**Table of band gap, electron affinity and ionisation energy for films with (010) faces that contain nitrogen**

This table contains band gap, electron affinity and ionisation energy of 7 films with (010) faces that contain nitrogen, computed at the PBE0@PBE level with GPAW. Before these calculations, the structures were relaxed with PBE.

| crystal | crystal structure | film | band gap (eV) | electron affinity (eV) | ionisation energy (eV) |
|---|---|---|---|---|---|
| GeSnN2(010) | Ima2 | 11.7 Å | 1.9 | 3.221 | 5.1 |
| InAlN2(010) | Pmc2_1 | 17.4 Å | 2.7 | 3.657 | 6.3 |
| AlGa2P2N(010) | Cm | 7.3 Å | 3.2 | 3.167 | 6.4 |
| Al2GaInN4(010) | Cm | 8.1 Å | 3.2 | 3.451 | 6.7 |
| GaAlN2(010) | Cm | 4.8 Å | 3.5 | 3.195 | 6.7 |
| Ge2SnN4(010) | P2_1/m | 4.8 Å | 1.4 | 5.684 | 7.1 |
| Si2GeN4(010) | P2_1/m | 4.5 Å | 2.5 | 4.642 | 7.2 |

Crystals with a larger electron affinity mostly have a smaller band gap. Not all crystals follow this pattern. For InAlN2(010), the electron affinity is 3.657 eV and thus larger than the 3.221 eV of GeSnN2(010), while the band gap of InAlN2(010) (2.7 eV) is larger than that of GeSnN2(010) (1.9 eV). Among the listed crystals, 3 contain germanium. Their mean electron affinity is 4.516 eV, compared with 3.367 eV for the rest. For GeSnN2(010) and GaAlN2(010), the values of electron affinity lie close together (3.221 eV, 3.195 eV), whereas those of band gap do not (1.9 eV, 3.5 eV). Ge2SnN4(010) shows the largest electron affinity of the table and AlGa2P2N(010) the smallest.